The table lists mean nearest-neighbour distance, density, minimum optical phonon frequency and maximum zone-centre phonon frequency without LO shift for 8 crystals that contain nitrogen, all calculated with PET-OMat-S in UPET.

```
crystal            mean nearest-neighbour distance (Å)  density (g/cm³)  min. optical phonon at Γ (cm⁻¹)  max. phonon at Γ, no LO shift (cm⁻¹)
In2BN3 (P3m1)                                    1.870             6.15                             −250                                  1195
Sc5B2N7 (R3m)                                    1.882             3.31                             −307                                  1088
YAlN2 (C2)                                       1.966             4.23                             −207                                   764
Al2GaInN4 (P-4m2)                                1.956             5.04                              119                                   745
YScAlN3 (Cm)                                     2.138             4.75                              100                                   679
TaNbN2 (Amm2)                                    2.234            11.36                              163                                   598
ZrHf3N4 (Pm-3m)                                  2.275            12.04                              140                                   497
Ca2NCl (R-3m)                                    2.582             2.78                              119                                   404
```

Of all entries, TaNbN2 shows the highest minimum optical phonon frequency (163 cm⁻¹) and Sc5B2N7 the lowest (−307 cm⁻¹). There is a general tendency here for a higher minimum optical phonon frequency to go with a lower maximum zone-centre phonon frequency without LO shift. Compare TaNbN2 with Ca2NCl: TaNbN2 has the higher minimum optical phonon frequency (163 cm⁻¹ against 119 cm⁻¹) but the higher maximum zone-centre phonon frequency without LO shift (598 cm⁻¹ against 404 cm⁻¹).

The table gives imaginary frequencies as negative numbers. A structure with such a mode is not stable in this form.